Calculated maximum gap near the Fermi level and outward shift of the neighbours of point defects in crystals that contain aluminium

Below are 9 point defects in crystals that contain aluminium. For each one, unnamed-code calculations at the PBEsol level give the maximum gap near the Fermi level and outward shift of the neighbours shown.

```
crystal      crystal structure                                                defect  max. gap near the Fermi level (eV)  mean outward shift of neighbours (Å)
ScAlInN3                 P-3m1            In vacancy (site 2 of 2), cell of 47 atoms                                 1.7                                 0.099
TaAlO4                    P2/c                   Ta-on-Al antisite, cell of 24 atoms                                 3.2                                 0.077
Sc7AlN8                   C2/m             N vacancy (site 2 of 4), cell of 31 atoms                                 0.5                                 0.076
AlGa4As4P                   Cm     Al-on-Ga antisite (site 2 of 4), cell of 30 atoms                                 1.0                                 0.003
AlIn3N4                  P-43m                           N vacancy, cell of 31 atoms                                 1.4                                 0.001
GaAlP2                     R3m                          Al vacancy, cell of 27 atoms                                 0.4                                −0.022
AlGa2In3N6                  Cm     Ga-on-In antisite (site 1 of 3), cell of 36 atoms                                 0.8                                −0.154
Al2In3As2P3                R3m            In vacancy (site 1 of 3), cell of 29 atoms                                 0.5                                −0.382
Al4GaSb5                  Imm2  Sb vacancy (next to 3 Al and 1 Ga), cell of 49 atoms                                 0.2                                −0.561
```

Sort the table by outward shift of the neighbours, and the maximum gap near the Fermi level mostly increases along with it. The N vacancy in Sc7AlN8 and the N vacancy in AlIn3N4 go against the tendency. The outward shift of the neighbours of the N vacancy in Sc7AlN8 is larger (0.076 Å, compared with 0.001 Å), and still its maximum gap near the Fermi level is smaller: 0.5 eV compared with 1.4 eV.